Below, 11 films with (11-20) faces that contain phosphorus are compared by their mean nearest-neighbour distance, band gap and electron affinity. Every entry is a calculated result, obtained with PBE in VASP 6.6.1.

```
crystal             crystal structure                    film  mean nearest-neighbour distance (Å)  band gap (eV)  electron affinity (eV)
In5AsP4(11-20)                    R3m                   6.4 Å                               2.5707          0.700                    4.45
Al2In3As2P3(11-20)                R3m                   6.2 Å                               2.4807          0.612                    4.67
Ga4BiSbP2(11-20)                    –  8 Å, Bi at the surface                               2.4457          0.980                    3.66
Al3SbAsP(11-20)                  P3m1                   8.2 Å                               2.4451          0.919                    4.21
Ga2BiP(11-20)                     R3m                   4.2 Å                               2.4356          1.278                    3.64
Al2Ga3As3P2(11-20)                R3m                   6.0 Å                               2.4150          0.407                    4.86
GaInP2(11-20)                    P3m1                   8.1 Å                               2.4052          1.661                    3.77
Ga2In2AsP3(11-20)                 R3m                   4.1 Å                               2.3911          1.838                    3.61
Ga4As3P(11-20)                    R3m                   4.0 Å                               2.3889          1.613                    3.69
Al2AsP(11-20)                    P3m1                   4.0 Å                               2.3402          2.096                    3.71
Al5B5P2N8(11-20)                    –   7 Å, P at the surface                               1.6526          1.687                    3.62
```

The electron affinity ranges from 3.61 eV for Ga2In2AsP3(11-20) to 4.86 eV for Al2Ga3As3P2(11-20). Where the band gap is larger, the electron affinity is mostly smaller. The tendency does not hold for GaInP2(11-20) and Ga4BiSbP2(11-20). Of the two, GaInP2(11-20) has the larger band gap, at 1.661 eV compared with 0.980 eV. Its electron affinity, however, is larger: 3.77 eV compared with 3.66 eV. The tendency is broken once more by Al2AsP(11-20) in comparison with Ga2BiP(11-20). Of the two, Al2AsP(11-20) shows the larger band gap, 2.096 eV as opposed to 1.278 eV. Its electron affinity of 3.71 eV is larger than that of Ga2BiP(11-20), which is 3.64 eV.